The table lists density, elastic constant C12 and elastic constant C13 for 16 crystals of space group P4/nmm, calculated with MACE-MPA-0 in MACE 0.3.16. Calculations of this kind do not show whether all of these crystals can be made, and some exist only on paper.

| crystal | density (g/cm³) | C12 (GPa) | C13 (GPa) |
|---|---|---|---|
| NaSnP | 3.453 | 46.52 | 30 |
| CuSnO2 | 5.399 | 85.51 | 37 |
| NbPO5 | 3.774 | 69.69 | 42 |
| GdSeS | 6.819 | 67.77 | 45 |
| SmZnSi | 6.752 | 45.85 | 49 |
| SrGeN2 | 5.460 | 135.97 | 50 |
| LaNiBP | 5.939 | 76.64 | 64 |
| YScN2 | 5.064 | 77.25 | 92 |
| BaSrTiNbO6 | 5.725 | 116.26 | 97 |
| TiPdSi | 6.451 | 128.84 | 100 |
| MnWAs | 12.225 | 113.37 | 112 |
| Ta2Ni3 | 12.917 | 159.39 | 129 |
| CrWN | 12.655 | 292.88 | 151 |
| TaNb | 12.417 | 149.81 | 152 |
| NbCr2WN2 | 10.305 | 252.62 | 169 |
| NbWC | 12.032 | 223.98 | 212 |

Where the elastic constant C12 is higher, the elastic constant C13 is mostly higher as well. CuSnO2 departs from this. Its elastic constant C12 is higher than that of SmZnSi (85.51 GPa against 45.85 GPa), yet its elastic constant C13 is lower (37 GPa against 49 GPa). The elastic constant C13 is highest for NbWC, at 212 GPa, and lowest for NaSnP, at 30 GPa.